## On the outward shift of the neighbours and maximum shift of a host atom of point defects in crystals that contain copper

What follows is a table of 12 point defects in crystals that contain copper together with their outward shift of the neighbours and maximum shift of a host atom. The values are not measured but calculated, using MACE-MPA-0 as implemented in MACE.

```
crystal	crystal structure	defect	mean outward shift of neighbours (Å)	max. shift of a host atom (Å)
Cu6SeS5	P3m1	S vacancy (site 1 of 5), cell of 35 atoms	0.40	0.59
GaCuSe2	I-42d	Cu-on-Se antisite, cell of 32 atoms	-0.01	0.32
ScAlCu2O4	P-3m1	O vacancy (next to 1 Cu and 3 Sc), cell of 31 atoms	-0.04	0.23
Ba2Ca2Cu3HgO8	P4/mmm	Cu-on-Ca antisite, cell of 32 atoms	0.03	0.18
SrCaCu2O4	P4/mmm	O vacancy, cell of 31 atoms	0.02	0.17
Cu6AsP	P4/mmm	As-on-Cu antisite (next to 4 As and 8 Cu), cell of 32 atoms	0.06	0.12
Al2CuS4	–	Cu-on-Al antisite (4-fold site), sheet, cell of 28 atoms	0.00	0.10
Al4CuRu	I422	Ru-on-Cu antisite, cell of 24 atoms	-0.02	0.09
CuScO2	R-3m	Cu vacancy, cell of 27 atoms	0.07	0.08
Cu6RhIr	P-6m2	Ir-on-Cu antisite (site 1 of 2), cell of 24 atoms	0.02	0.05
CdCuSb	half-Heusler	Cd vacancy, cell of 23 atoms	-0.04	0.05
NiCu7	Fm-3m	Ni-on-Cu antisite (next to 12 Cu), cell of 32 atoms	-0.01	0.01
```

The outward shift of the neighbours and the maximum shift of a host atom of these crystals do not appear to be related in any clear way.